**Band gaps in crystals of space group Fm-3m**

With WC in GPAW, we calculate the band gaps of 14 crystals of space group Fm-3m and list them below. Before these calculations, we relax the crystal structures with r2SCAN. We obtain the mean atomic mass from the formula alone, not from the calculations.

| crystal | mean atomic mass (u) | band gap (eV) |
|---|---|---|
| AlCu3 | 54.4 | 0.00 |
| K2TeBrF6 | 40.0 | 0.00 |
| K2WCl6 | 52.7 | 0.00 |
| Cs2AgBiCl6 | 79.5 | 1.63 |
| Tl2SnCl6 | 82.2 | 2.40 |
| Ca2TiSnO6 | 34.3 | 3.19 |
| Cs2LiBiCl6 | 69.4 | 3.49 |
| Cs2NaBiCl6 | 71.0 | 3.62 |
| Ba2TaGaO6 | 62.1 | 3.87 |
| K3BiCl6 | 53.9 | 3.91 |
| Ba2ZrSnO6 | 58.1 | 4.03 |
| Ba2TaInO6 | 66.6 | 4.23 |
| Na3GaF6 | 25.3 | 5.65 |
| Na3AlF6 | 21.0 | 6.21 |

The mean atomic mass hardly separates AlCu3 (54.4 u) from K3BiCl6 (53.9 u), but the band gap does, with 0.00 eV against 3.91 eV. Across the table, the mean atomic mass and the band gap vary without a clear pattern between them. The 3 crystals that contain sodium have a mean band gap of 5.16 eV, while the others average 2.43 eV.